**Calculated electron affinity, minimum direct gap and ionisation energy of films that contain gallium**

The table below lists the electron affinity, minimum direct gap and ionisation energy of 8 films that contain gallium, as calculated with rSCAN in VASP 6.6.1. The crystal structures had been relaxed beforehand with PBEsol.

```
crystal              crystal structure                     film  electron affinity (eV)  minimum direct gap (eV)  ionisation energy (eV)
Al5Ga2N7(110)                        –  11 Å, Ga at the surface                     3.4                      3.0                     6.3
Ga3In2P5(11-20)                    R3m                    4.0 Å                     3.7                      2.2                     5.8
Ga2AsP(010)                         Cm                    5.9 Å                     4.6                      1.6                     5.7
GaInP2(100)                     Pmn2_1                    8.0 Å                     4.0                      1.7                     5.6
Al4GaAs5(010)                     Imm2                   10.1 Å                     4.5                      1.7                     5.5
AlGaSbAs(11-20)                    R3m                    6.3 Å                     4.9                      0.4                     5.2
Ga5In3Bi2N10(11-20)                  –   8 Å, Bi at the surface                     3.2                      1.8                     4.9
GaAlN2(110)                     P4/mmm                    6.2 Å                     3.5                      1.9                     4.5
```

At the extremes of the table are Al5Ga2N7(110), whose minimum direct gap of 3.0 eV is the largest minimum direct gap listed, and AlGaSbAs(11-20), whose minimum direct gap of 0.4 eV is the smallest minimum direct gap. A larger electron affinity is, for the most part, accompanied by a smaller minimum direct gap. One departure concerns Ga3In2P5(11-20) and Ga5In3Bi2N10(11-20). With an electron affinity of 3.7 eV, Ga3In2P5(11-20) exceeds Ga5In3Bi2N10(11-20) (3.2 eV), while its minimum direct gap, at 2.2 eV, is larger than that of Ga5In3Bi2N10(11-20), at 1.8 eV. A mean minimum direct gap of 1.2 eV is found for the 3 crystals that contain arsenic, as against 2.1 eV for the rest of the table.